For 12 crystals of space group P-3m1 that contain tellurium, the table gives the formation energies. The calculations used PBE+D3(BJ) as implemented in VASP 6.6.1. The column for mean atomic mass is derived from the formula alone.

```
crystal     mean atomic mass (u)  formation energy (eV/atom)
Ti3Te2O4                    51.4                      −2.002
Bi3Te2Se                   160.2                      −0.227
WTeS                       114.5                      −0.435
Mo2TeSe3                    92.7                      −0.557
Hg2Sb2Te5                  142.5                      −0.096
Bi3Te2S                    152.4                      −0.228
Ti3Te2Se4                   79.4                      −0.972
Ti3Te2S4                    58.6                      −1.155
ZrHf2NbTe8                 130.2                      −0.718
Nb2TeSe3                    91.7                      −0.747
Bi3Te2O                    149.7                      −0.335
Nb2TeS3                     68.3                      −0.958
```

The formation energy is highest for Hg2Sb2Te5 and lowest for Ti3Te2O4. In general, a higher formation energy goes with a higher mean atomic mass, with some exceptions. Hg2Sb2Te5 and Bi3Te2S go against this tendency. The formation energy of Hg2Sb2Te5 is higher (−0.096 eV/atom against −0.228 eV/atom), yet its mean atomic mass is lower (142.5 u against 152.4 u). The 3 crystals that contain titanium have a mean formation energy of −1.376 eV/atom. The others have a mean of −0.478 eV/atom. Replacing one element by the next in its group raises the formation energy each time: Ti3Te2O4 −2.002 eV/atom, Ti3Te2S4 −1.155 eV/atom, Ti3Te2Se4 −0.972 eV/atom.